### Computed values for crystals that contain iridium: formation energy and mean nearest-neighbour distance

Calculations with PBE+D3(BJ) in GPAW give the formation energy and mean nearest-neighbour distance of the 14 crystals that contain iridium listed in the table below. Unlike the other columns, the mean atomic mass is not calculated but follows from the formula alone.

| crystal | formation energy (eV/atom) | mean nearest-neighbour distance (Å) | mean atomic mass (u) |
|---|---|---|---|
| Ir2TeSe3 (P3m1) | 0.061 | 2.5419 | 125 |
| IrP4 (Immm) | 0.043 | 2.3423 | 63 |
| CuIrAs2I2 (P2_1/c) | -0.010 | 2.5503 | 110 |
| IrAsI (P3m1) | -0.105 | 2.5578 | 131 |
| IrSe2 (CdI2 type) | -0.258 | 2.4880 | 117 |
| IrTe2 (CdI2 type) | -0.266 | 2.6500 | 149 |
| PtIrTe2S2 (Cm) | -0.364 | 2.4949 | 118 |
| IrS2 (CdI2 type) | -0.421 | 2.3621 | 85 |
| Ir2Br5Cl (Amm2) | -0.425 | 2.4571 | 102 |
| NiIrCl6 (C2) | -0.642 | 2.3328 | 58 |
| IrWO4 (P-6m2) | -0.765 | 2.0673 | 73 |
| TaIrS4 (P2/m) | -0.784 | 2.4049 | 84 |
| TiIrBr6 (C2) | -0.937 | 2.5145 | 90 |
| TiIrBr6 (C2/c) | -0.960 | 2.5029 | 90 |

A larger mean nearest-neighbour distance mostly goes together with a higher mean atomic mass in this table, although some crystals depart from this. One departure from the rule is found in TiIrBr6 (C2), whose mean nearest-neighbour distance of 2.5145 Å is larger than the 2.4880 Å of IrSe2, while its mean atomic mass of 90 u is lower than the 117 u of IrSe2. CuIrAs2I2 and PtIrTe2S2 also do not follow the tendency. With 2.5503 Å, the mean nearest-neighbour distance of CuIrAs2I2 is larger than the 2.4949 Å of PtIrTe2S2, while the mean atomic mass of CuIrAs2I2, 110 u, is lower than that of PtIrTe2S2, 118 u.